### Computed volume per atom and density for crystals of space group Ama2

Listed here are 12 crystals of space group Ama2 together with their volume per atom and density, which were computed with MACE-MPA-0 using MACE. The column of mean atomic masses is taken from the formulas and does not come from the calculations.

| crystal | volume per atom (Å³) | mean atomic mass (u) | density (g/cm³) |
|---|---|---|---|
| CsAgAuCl3 | 35.9 | 90.68 | 4.20 |
| GaInAg2S4 | 23.9 | 66.07 | 4.60 |
| MgSnO2 | 15.8 | 43.75 | 4.60 |
| AlCuTe2 | 28.2 | 86.43 | 5.08 |
| CdAg2SiSe4 | 26.6 | 84.01 | 5.24 |
| Cu2HgGeS4 | 20.8 | 66.07 | 5.27 |
| GaInAg2Se4 | 27.7 | 89.52 | 5.36 |
| Fe2PbO4 | 16.7 | 54.70 | 5.43 |
| GaInAg2Te4 | 33.8 | 113.84 | 5.60 |
| CdCu2GeTe4 | 30.1 | 102.82 | 5.67 |
| NbVN2 | 9.8 | 42.97 | 7.31 |
| W3Mo | 16.1 | 161.87 | 16.66 |

The volume per atom is largest for CsAgAuCl3, at 35.9 Å³, and smallest for NbVN2, at 9.8 Å³. There is a general tendency for the mean atomic mass to be higher in crystals whose volume per atom is larger. AlCuTe2 and W3Mo go against this: AlCuTe2 has the larger volume per atom of the two (28.2 Å³ against 16.1 Å³), yet its mean atomic mass is lower (86.43 u against 161.87 u).